### Results for films with (100) faces: ionisation energy, minimum direct gap and electron affinity

Listed in the table are the ionisation energy, minimum direct gap and electron affinity of 12 films with (100) faces, computed with r2SCAN+D3(BJ) using the VASP 6.6.1 code. Before these calculations, the structures had been relaxed with another method, PBEsol.

```
crystal,crystal structure,film,ionisation energy (eV),minimum direct gap (eV),electron affinity (eV)
SiO2(100),P4_32_12,10.1 Å,7.146,2.9,4.241
AlGaO3(100),–,"12 Å, Al at the surface",7.137,3.9,3.281
MgSiO3(100),C2/m,20.7 Å,6.819,4.0,2.826
GaInS2(100),Pmn2_1,7.5 Å,6.106,1.8,4.403
MgZnO2(100),Pmn2_1,9.8 Å,5.941,2.7,3.323
NaN3(100),C2/m,17.7 Å,5.743,4.5,1.245
Al2Ga2InP5(100),I-4m2,5.9 Å,5.464,0.8,5.049
Zn5TeSe2S2(100),Imm2,8.0 Å,5.445,2.0,3.441
In3SbP2(100),Imm2,8.6 Å,5.198,1.5,3.811
Al2GaSb2As(100),Imm2,8.5 Å,5.174,1.3,4.094
Ga3SbAs2(100),I-4m2,4.1 Å,5.015,1.2,3.827
Be2Cd3TeS4(100),I-4m2,3.9 Å,4.536,1.7,2.845
```

Of all the crystals in the table, Al2Ga2InP5(100) has the largest electron affinity, at 5.049 eV, and NaN3(100) the smallest electron affinity, at 1.245 eV. As a rule, though not without exceptions, the crystals whose minimum direct gap is larger have a smaller electron affinity. One exception is worth pointing out: SiO2(100) has a larger minimum direct gap than Be2Cd3TeS4(100) (2.9 eV against 1.7 eV), but its electron affinity is larger, 4.241 eV compared with 2.845 eV. GaInS2(100) and Ga3SbAs2(100) likewise do not follow this pattern. With 1.8 eV, GaInS2(100) has a larger minimum direct gap than Ga3SbAs2(100), which has 1.2 eV, but the electron affinity of GaInS2(100) (4.403 eV) is larger than that of Ga3SbAs2(100) (3.827 eV). The 3 crystals that contain indium have a mean electron affinity of 4.421 eV, while the rest average 3.236 eV.